# Computed distance to the site's neighbours, density of states near the Fermi level and substitution energy across point defects in crystals that contain phosphorus

Using the unnamed code and HSE06, we calculated the distance to the site's neighbours, density of states near the Fermi level and substitution energy of 7 point defects in crystals that contain phosphorus, and the table that follows lists them for each crystal.

```
crystal      crystal structure                      defect  mean distance to neighbours (Å)  DOS within 0.4 eV of the Fermi level (states/eV per atom)  substitution energy (eV)
CuPSe                     Pnma  Zn-doped, cell of 24 atoms                             2.45                                                       0.09                    -0.301
MoP2                    Cmc2_1  Br-doped, cell of 36 atoms                             2.38                                                       0.13                     2.712
Ba3Zn2Au2P4              P-3m1  Al-doped, cell of 44 atoms                             2.48                                                       0.17                     0.110
Pd5SnP                  P4/mmm  Ge-doped, cell of 28 atoms                             2.80                                                       0.32                     0.730
MoP                    WC type  Gd-doped, cell of 36 atoms                             2.59                                                       0.32                     1.184
Ti2SbP                P6_3/mmc  Ge-doped, cell of 32 atoms                             2.70                                                       0.36                     0.533
InP                  rock salt  Al-doped, cell of 32 atoms                             2.58                                                       0.40                    -0.515
```

The distance to the site's neighbours ranges from 2.38 Å for Br-doped MoP2 up to 2.80 Å for Ge-doped Pd5SnP. As a rule, though not without exceptions, the crystals whose distance to the site's neighbours is larger are also those whose density of states near the Fermi level is higher. Not every pair follows the trend. Compare Ge-doped Pd5SnP and Al-doped InP: the distance to the site's neighbours is 2.80 Å for Ge-doped Pd5SnP and 2.58 Å for Al-doped InP, while the density of states near the Fermi level is 0.32 states/eV per atom and 0.40 states/eV per atom, so here the density of states near the Fermi level is lower for the crystal whose distance to the site's neighbours is larger.

In what follows the defects are neutral, and the energies assume that atoms are exchanged with the pure elements.